Here we compare 10 crystals of the Cu3Au type. For each one the table gives the density, formation energy and lattice parameter a. The values come from PET-OMat-S calculations in UPET 0.3.1.

| crystal | density (g/cm³) | formation energy (eV/atom) | a (Å) |
|---|---|---|---|
| LiAl3 | 2.245 | -0.09 | 4.02 |
| Ti3Zn | 5.345 | -0.12 | 4.02 |
| YGa3 | 6.257 | -0.52 | 4.29 |
| MnZn3 | 8.058 | -0.06 | 3.73 |
| Cd3Ni | 9.030 | 0.07 | 4.18 |
| MgPd3 | 9.131 | -0.48 | 3.97 |
| Co3Ru | 10.010 | 0.17 | 3.59 |
| PrTl3 | 10.842 | -0.35 | 4.87 |
| YAu3 | 13.626 | -0.58 | 4.36 |
| CoPt3 | 18.280 | -0.07 | 3.88 |

Crystals with a higher formation energy mostly have a smaller lattice parameter a. An exception is Cd3Ni against MgPd3: Cd3Ni has the higher formation energy of the two (0.07 eV/atom against -0.48 eV/atom), yet its lattice parameter a of 4.18 Å is larger than that of MgPd3 (3.97 Å). At the top of the lattice parameter a scale stands PrTl3, with 4.87 Å. At the bottom stands Co3Ru, with 3.59 Å.